**Table of mean nearest-neighbour distance, lattice parameter c and formation energy for crystals of space group Cm that contain oxygen**

The table gives calculated values for 6 crystals of space group Cm that contain oxygen. It shows the mean nearest-neighbour distance, lattice parameter c and formation energy. We used TPSS in VASP 6.6.1 for all of them.

| crystal | mean nearest-neighbour distance (Å) | c (Å) | formation energy (eV/atom) |
|---|---|---|---|
| Y2SiGeO7 | 1.79 | 4.8681 | -3.00 |
| ScAl3O6 | 1.82 | 5.7806 | -3.20 |
| ScGa3O6 | 1.89 | 5.9260 | -2.33 |
| Ga3InO6 | 1.90 | 6.8087 | -1.77 |
| Sc3InO6 | 2.06 | 6.8376 | -3.05 |
| ScIn3O6 | 2.09 | 6.8987 | -2.04 |

If we sort the crystals by lattice parameter c, they come in the same order as when sorted by mean nearest-neighbour distance. There is no exception. In the series ScAl3O6 5.7806 Å, ScGa3O6 5.9260 Å, ScIn3O6 6.8987 Å, one element moves down its group. The lattice parameter c goes up every time.